Here we turn to 13 crystals of four elements. Their densities of states near the Fermi level, as listed in the table, come from calculations with PBEsol performed in GPAW 26.7.0. Unlike the other columns, the mean atomic mass requires no calculation, since it is fixed by the formula.

```
crystal      structure  mean atomic mass (u)  DOS within 0.2 eV of the Fermi level (states/eV per atom)
TaMoSi3Ge         Amm2                  72.3                                                        0.3
InCo4Sn2Sb      I4/mmm                  88.7                                                        0.9
HfW2MoN4         P-6m2                  87.3                                                        0.4
TaMoSi2Ge2        C2/m                  79.7                                                        0.3
SrCaNb2O6        I-42m                  41.0                                                        0.3
Ta2Co3RhRu2       C2/m                 105.5                                                        1.0
LiNi3Cu3Sn        Amm2                  61.5                                                        0.5
BaNbMnSb2        I-4m2                 105.7                                                        0.6
FeNi5PdRe       P4/mmm                  80.2                                                        1.3
PdIrSiGe        Pmn2_1                  99.8                                                        0.2
HfTiSiGe        P2_1/m                  81.8                                                        0.4
HfTaWC3           Imm2                  96.6                                                        0.3
TaReMoP3           P-6                  92.7                                                        0.4
```

The density of states near the Fermi level gives little indication of the mean atomic mass here. Taken together, the 4 crystals that contain germanium reach a mean density of states near the Fermi level of 0.3 states/eV per atom. For the remaining crystals the mean is 0.6 states/eV per atom. No crystal in the table exceeds FeNi5PdRe in density of states near the Fermi level (1.3 states/eV per atom), and none falls below PdIrSiGe (0.2 states/eV per atom).